# Computed ionisation energy, electron affinity and minimum direct gap for films with (110) faces

The following table summarizes the ionisation energy, electron affinity and minimum direct gap calculated for 6 films with (110) faces, where every calculation used optB88-vdW in SIESTA 5.4.2. The geometries were taken from earlier relaxations performed with r2SCAN.

| crystal | crystal structure | film | ionisation energy (eV) | electron affinity (eV) | minimum direct gap (eV) |
|---|---|---|---|---|---|
| ZnSnSb2(110) | I-42d | 4.4 Å | 4.846 | 4.290 | 0.8 |
| Al4CO4(110) | Cmc2_1 | 9.6 Å | 4.320 | 4.153 | 0.2 |
| InSb(110) | zinc blende | 11.5 Å | 4.534 | 3.980 | 0.6 |
| Ba2MgSO6(110) | Fm-3m | 5.5 Å | 4.442 | 2.965 | 1.5 |
| SiGe(110) | zinc blende | 3.9 Å, H-capped | 5.119 | 2.794 | 2.3 |
| Rb2SiF6(110) | Fm-3m | 5.9 Å | 8.063 | 1.052 | 7.0 |

A higher ionisation energy is mostly found in crystals whose minimum direct gap is also larger. For Ba2MgSO6(110) and ZnSnSb2(110) the tendency does not hold. With 1.5 eV, the minimum direct gap of Ba2MgSO6(110) is larger than the 0.8 eV of ZnSnSb2(110), yet its ionisation energy, 4.442 eV, is lower than 4.846 eV. Among the crystals in the table, Rb2SiF6(110) has the highest ionisation energy (8.063 eV), whereas Al4CO4(110) has the lowest (4.320 eV).